## Calculated outward shift of the neighbours and maximum shift of a host atom of point defects in crystals that contain carbon

With LDA in VASP, the outward shift of the neighbours and maximum shift of a host atom were calculated for 17 point defects in crystals that contain carbon, and the table collects the results.

```
crystal	crystal structure	defect	mean outward shift of neighbours (Å)	max. shift of a host atom (Å)
Ti3NbAl2C2	P3m1	Al-on-C antisite (next to 3 Nb and 3 Ti), cell of 32 atoms	0.213	0.292
Si2GeC	R3m	Ge-on-C antisite, cell of 28 atoms	0.346	0.430
Hf2TiAlC4	Pmmm	Hf-on-Ti antisite, cell of 32 atoms	0.058	0.065
ZrTaC2	R-3m	Ta-on-Zr antisite, cell of 28 atoms	-0.048	0.048
TaNbC2	P4/mmm	Nb vacancy, cell of 31 atoms	0.009	0.065
HfTaC2	R-3m	Ta-on-Hf antisite, cell of 28 atoms	-0.029	0.030
NbSiC2	P3m1	Nb vacancy (site 1 of 2), cell of 31 atoms	0.093	0.110
HfNbCN	R3m	C vacancy, cell of 27 atoms	0.096	0.103
Mo2BC	R-3m	B vacancy, cell of 27 atoms	0.093	0.114
LaB4C2	P4/mmm	B-on-C antisite, cell of 28 atoms	0.093	0.096
HfTi2CN2	P-3m1	Hf vacancy, cell of 23 atoms	0.081	0.082
Ta6CN2	P312	C-on-N antisite (site 1 of 2), cell of 27 atoms	0.005	0.015
ZrNbCN	R3m	Zr vacancy, cell of 27 atoms	0.055	0.141
LuNi2B2C	I4/mmm	B vacancy, cell of 29 atoms	-0.236	0.236
Zr4HfCN4	R-3m	N vacancy (next to 3 Hf and 3 Zr), cell of 29 atoms	0.071	0.076
TaSiC2	P3m1	C vacancy (site 4 of 6), cell of 35 atoms	0.215	0.537
Hf5CN4	R-3m	Hf vacancy (site 3 of 3), cell of 29 atoms	0.072	0.073
```

A larger outward shift of the neighbours mostly goes with a larger maximum shift of a host atom. An exception is the Hf vacancy in Hf5CN4: its outward shift of the neighbours is larger than that of the B vacancy in LuNi2B2C (0.072 Å against -0.236 Å), yet its maximum shift of a host atom is smaller (0.073 Å against 0.236 Å). The B-on-C antisite in LaB4C2 likewise departs from the trend. With a larger outward shift of the neighbours than the Zr vacancy in ZrNbCN (0.093 Å against 0.055 Å), it has a maximum shift of a host atom that is smaller, 0.096 Å against 0.141 Å. The 3 crystals that contain silicon have a mean maximum shift of a host atom of 0.359 Å, the others one of 0.103 Å.